Below are the change in volume per atom and distance to the site's neighbours for 8 point defects in crystals that contain oxygen. All values are my own calculations, done with r2SCAN0 in the unnamed plane-wave code.

| crystal | crystal structure | defect | change in volume (%) | mean distance to neighbours (Å) |
|---|---|---|---|---|
| Ba3V2O8 | R-3m | 12.5% P | 15.89 | 2.25 |
| LaGaS2O | Pbcm | As-doped, cell of 40 atoms | 4.32 | 2.32 |
| NbGaO4 | C2/m | Se-doped, cell of 36 atoms | 3.84 | 2.35 |
| Na3InP2O8 | C2/m | Ge-doped, cell of 56 atoms | 1.65 | 1.73 |
| Ta2VO6 | P4_2/mnm | Sb-doped, cell of 36 atoms | 0.83 | 2.20 |
| InGaZnO4 | R3m | Fe-doped, cell of 49 atoms | 0.31 | 1.95 |
| WO3 | P4/ncc | Rh-doped, cell of 32 atoms | −0.90 | 1.86 |
| Ga2O3 | C2/m | Be-doped, cell of 40 atoms | −1.50 | 1.69 |

Sorting by change in volume per atom roughly sorts by distance to the site's neighbours too, since larger changes in volume per atom tend to come with larger distances to the site's neighbours. An exception is Ba3V2O8 with 12.5% P: its change in volume per atom is larger than that of Se-doped NbGaO4 (15.89 % against 3.84 %), yet its distance to the site's neighbours is smaller (2.25 Å against 2.35 Å). Se-doped NbGaO4 has the largest distance to the site's neighbours in the table, 2.35 Å, and Be-doped Ga2O3 has the smallest distance to the site's neighbours, 1.69 Å.